## Table of formation energy, band gap and lattice parameter a for crystals of space group I-42d

The table below lists the formation energy, band gap and lattice parameter a of 12 crystals of space group I-42d, all calculated with r2SCAN+D4 in the unnamed plane-wave code.

| crystal | formation energy (eV/atom) | band gap (eV) | a (Å) |
|---|---|---|---|
| AlGaBi2 | 0.0144 | 0.00 | 6.3348 |
| Hg2SeS | -0.2512 | 0.00 | 6.0337 |
| Ga2SiS | -0.3627 | 1.70 | 5.5125 |
| In2AsP | -0.3694 | 0.60 | 5.9875 |
| GaAuS2 | -0.4982 | 0.41 | 5.6312 |
| InAgSe2 | -0.5181 | 0.41 | 6.1270 |
| GaAlP2 | -0.6265 | 1.89 | 5.4468 |
| AgGaS2 | -0.6905 | 1.61 | 5.7336 |
| Cd2SeS | -0.7992 | 1.29 | 5.9833 |
| Zn2SeS | -0.9360 | 2.29 | 5.5063 |
| LiGaSe2 | -1.0499 | 2.76 | 5.8368 |
| LiGaS2 | -1.2528 | 3.68 | 5.5441 |

A useful series is Zn2SeS 2.29 eV, Cd2SeS 1.29 eV, Hg2SeS 0.00 eV. Only one element changes, moving down a group, and the band gap decreases every time. If you plot the formation energy against the band gap, most points follow a falling trend, so a larger band gap usually means a lower formation energy. You can see an exception in Ga2SiS and InAgSe2: Ga2SiS has the larger band gap of the two, 1.70 eV compared with 0.41 eV, and still its formation energy (-0.3627 eV/atom) is higher than that of InAgSe2 (-0.5181 eV/atom). Compare also GaAlP2 with Cd2SeS. Although GaAlP2 has the larger band gap, 1.89 eV as opposed to 1.29 eV, the formation energy of GaAlP2 is higher: -0.6265 eV/atom against -0.7992 eV/atom for Cd2SeS.